# Calculated values of work function, maximum atomic spin moment and density of states near the Fermi level, films with (10-10) faces

For 6 films with (10-10) faces, the work function, maximum atomic spin moment and density of states near the Fermi level were calculated with r2SCAN+rVV10 in VASP. The results are given below. The calculations use geometries relaxed earlier with PBEsol.

```
crystal          crystal structure                     film  work function (eV)  max. spin moment of an atom (μB)  DOS within 0.2 eV of the Fermi level (states/eV per atom)
CrTe(10-10)                      –  10 Å, Te at the surface                 4.6                              3.93                                                        0.3
Cr3Te2S(10-10)                   –   10 Å, S at the surface                 4.7                              3.94                                                        0.3
Cr3Te2Se(10-10)                  –  10 Å, Se at the surface                 4.7                              3.94                                                        0.3
FePd(10-10)              NiAs type                    7.0 Å                 4.9                              3.19                                                        0.7
CrSb(10-10)              NiAs type                    3.4 Å                 4.9                              3.54                                                        0.9
Ni(10-10)                      hcp                    4.2 Å                 5.0                              0.86                                                        1.3
```

There is a positive tendency: where the density of states near the Fermi level is higher, the work function is usually larger. The work function ranges from 4.6 eV for CrTe(10-10) to 5.0 eV for Ni(10-10).